## Volume per atom and density of crystals that contain lithium

For 16 crystals that contain lithium, the table reports the volume per atom and density, computed at the PET-OMAD-S level in UPET. Mean atomic masses are included for reference. They follow from the formula of each crystal.

```
crystal	structure	volume per atom (Å³)	mean atomic mass (u)	density (g/cm³)
LiWO2	R-3m	8.94	55.7	10.340
Li8PbO6	R-3	9.24	23.9	4.299
Na2LiAlH6	Fm-3m	9.68	8.6	1.474
Li2ZrN2	P-3m1	9.95	26.6	4.445
Li2TaSbO6	R3	10.46	41.3	6.552
Li2ZrF6	P-31m	11.05	24.3	3.659
LiLaTi2O6	I-42m	11.20	33.8	5.007
NaLiO	half-Heusler	11.46	15.3	2.218
Li2GaRh	F-43m	12.90	46.6	6.000
LiTiPt2	Heusler	14.01	111.2	13.183
LiTaF6	R-3	15.16	37.7	4.132
Li2MgZnAs2	P-4m2	18.18	42.2	3.859
Li2GaPTe	P4/mmm	19.64	48.4	4.094
NaLiCl2	Amm2	20.35	25.2	2.057
Na3LiS4	P-6m2	20.52	25.5	2.066
LiBr	CsCl type	20.81	43.4	3.465
```

Across the table, the mean atomic mass mostly rises with the density, though not in every case. Li8PbO6 and LiBr run against the tendency: with a density of 4.299 g/cm³ against 3.465 g/cm³, Li8PbO6 has the higher density, whereas its mean atomic mass, 23.9 u against 43.4 u, is lower. That LiBr is less dense than Li8PbO6 while having heavier atoms is explained by the space they occupy. Each atom of LiBr takes up 20.81 Å³, against 9.24 Å³ in Li8PbO6. Of the crystals listed, 4 contain sodium. Their mean density is 1.954 g/cm³, against 5.753 g/cm³ for the remainder. Users should be aware that some crystals in this set exist only on paper, and that calculations of this kind do not show whether every crystal can be made.